Maximum atomic spin moment and gap between filled and empty levels across point defects in crystals that contain aluminium

Values for maximum atomic spin moment and gap between filled and empty levels of 8 point defects in crystals that contain aluminium come from MS2 calculations run in GPAW 26.7.0. Relaxation was done separately, with PBEsol.

<table>
<tr><th>crystal</th><th>crystal structure</th><th>defect</th><th>max. spin moment of an atom (μB)</th><th>gap between filled and empty levels (eV)</th></tr>
<tr><td>AlGa2N3</td><td>Cm</td><td>Ga vacancy (site 4 of 4), cell of 23 atoms</td><td>0.26</td><td>0.1</td></tr>
<tr><td>YAl2GaN4</td><td>P-42m</td><td>Y vacancy, cell of 31 atoms</td><td>0.25</td><td>0.9</td></tr>
<tr><td>AlGa2P3</td><td>P3m1</td><td>Al vacancy (site 2 of 2), cell of 47 atoms</td><td>0.22</td><td>0.0</td></tr>
<tr><td>YAlN2</td><td>P3m1</td><td>16.7% C</td><td>0.20</td><td>0.0</td></tr>
<tr><td>KAlGeO4</td><td>P31c</td><td>25% Si</td><td>0.18</td><td>0.3</td></tr>
<tr><td>GaAlN2</td><td>C222</td><td>N interstitial, −1.5% biaxial strain in the (110) plane, cell of 33 atoms</td><td>0.17</td><td>0.9</td></tr>
<tr><td>GaAlP2</td><td>R3m</td><td>P vacancy (next to 3 Al and 1 Ga), cell of 27 atoms</td><td>0.17</td><td>0.3</td></tr>
<tr><td>Al2GaInN4</td><td>Pm</td><td>N vacancy (site 3 of 4), cell of 31 atoms</td><td>0.14</td><td>0.0</td></tr>
</table>

The largest maximum atomic spin moment belongs to the Ga vacancy in AlGa2N3 (0.26 μB) and the smallest to the N vacancy in Al2GaInN4 (0.14 μB). The maximum atomic spin moment says little about the gap between filled and empty levels here.